The table below lists the longitudinal speed of sound and minimum optical phonon frequency of 12 crystals that contain tantalum. All values were calculated with MACE-MPA-0 in MACE.

| crystal | structure | longitudinal speed of sound (km/s) | min. optical phonon at Γ (cm⁻¹) |
|---|---|---|---|
| NaLiTa2O6 | Cmmm | 6.5 | −228.1 |
| Y2TaBiO7 | Imma | 6.0 | −96.0 |
| ZrTa2N3 | C2/m | 5.7 | −76.3 |
| Ta2S5 | C2/m | 3.5 | −67.0 |
| TiTaNbRu9 | P4mm | 5.7 | 54.1 |
| Zr3Ta4C7 | R3m | 7.5 | 67.6 |
| Ta3Nb2VN6 | P3 | 5.8 | 83.8 |
| Ta2Co11NiMo2 | Amm2 | 5.8 | 86.6 |
| Ta3Nb3B4C2 | P-3m1 | 7.4 | 87.8 |
| TiTaNbN3 | I4mm | 6.6 | 89.7 |
| TaSi2SbO8 | I-4m2 | 7.0 | 98.6 |
| TaCo3 | Cu3Au type | 5.7 | 140.7 |

- Knowing the longitudinal speed of sound of a crystal in this table says little about its minimum optical phonon frequency.
- Splitting the table by whether the crystals contain oxygen gives 3 crystals with a mean minimum optical phonon frequency of −75.2 cm⁻¹, and a mean of 51.9 cm⁻¹ for the rest.
- ZrTa2N3 and Ta2Co11NiMo2 have nearly the same longitudinal speed of sound (5.7 km/s and 5.8 km/s), yet their values of minimum optical phonon frequency differ clearly: −76.3 cm⁻¹ and 86.6 cm⁻¹.
- Of the crystals in the table, TaCo3 has the highest minimum optical phonon frequency, at 140.7 cm⁻¹, and NaLiTa2O6 has the lowest, at −228.1 cm⁻¹.

Negative values in the phonon frequency table are the usual way of listing imaginary frequencies. Any such entry means the structure, as given, is not stable.